We calculate the longitudinal speed of sound and shear modulus of 15 crystals that contain gold with MACE-MPA-0, using MACE 0.3.16, and collect the results below.

```
crystal             longitudinal speed of sound (km/s)  shear modulus (GPa)
CsRb5Au2Ge8 (Pmm2)                                2.53                  8.8
CuAuSn6Bi2 (C2)                                   2.55                  7.6
Ga3Au (Amm2)                                      2.57                  7.5
In2Au2SnSb (Amm2)                                 2.80                  9.3
AgAu3Sn4 (Pmma)                                   2.87                 13.2
InCuAu2 (Pmmm)                                    3.07                 17.0
TmInAu2 (Heusler)                                 3.08                 28.4
LaAuS2 (Pnnm)                                     3.19                 14.8
LaInAu (P-62m)                                    3.27                 28.1
Cu3AuSn4 (P2/m)                                   3.39                 21.8
AuPt (P4/mmm)                                     3.42                 39.1
In3Ni2Au (Cmmm)                                   3.84                 38.0
CoNi2AuGe4 (Pm)                                   4.25                 41.9
In4Co7Au (P2/m)                                   4.40                 45.9
Ni3Au (Cu3Au type)                                4.74                 75.8
```

The longitudinal speed of sound ranges from 2.53 km/s for CsRb5Au2Ge8 up to 4.74 km/s for Ni3Au. Crystals with a higher shear modulus mostly have a higher longitudinal speed of sound as well. One exception is CsRb5Au2Ge8 compared with Ga3Au. Its shear modulus is higher (8.8 GPa against 7.5 GPa), while its longitudinal speed of sound is lower (2.53 km/s against 2.57 km/s). The mean longitudinal speed of sound is 4.28 km/s over the 3 crystals that contain nickel and 3.09 km/s over the others.